**Films with (10-10) faces: density of states near the Fermi level and work function**

Listed below are 6 films with (10-10) faces together with their density of states near the Fermi level and work function, as obtained from calculations with PBEsol in GPAW 26.7.0. Prior to these calculations, the structures had been relaxed with r2SCAN.

```
crystal         crystal structure    film  DOS within 0.2 eV of the Fermi level (states/eV per atom)  work function (eV)
Zr2TaC3(10-10)              P-3m1   5.6 Å                                                      0.363               3.594
NbN(10-10)              NiAs type  10.2 Å                                                      0.532               3.634
ZrTi2N3(10-10)              P-3m1  10.6 Å                                                      0.488               3.981
NbS(10-10)              NiAs type  14.1 Å                                                      0.657               4.339
TiMoC2(10-10)                R-3m   4.4 Å                                                      0.542               4.410
BaAu5(10-10)               P6/mmm  16.0 Å                                                      0.355               4.443
```

Within this set, the work function shows no evident dependence on the density of states near the Fermi level. The crystals NbN(10-10) and TiMoC2(10-10) have nearly the same density of states near the Fermi level (0.532 states/eV per atom and 0.542 states/eV per atom) but clearly different values of work function (3.634 eV and 4.410 eV). Of all crystals listed, NbS(10-10) shows the highest density of states near the Fermi level (0.657 states/eV per atom). At the other end of the range stands BaAu5(10-10), with 0.355 states/eV per atom.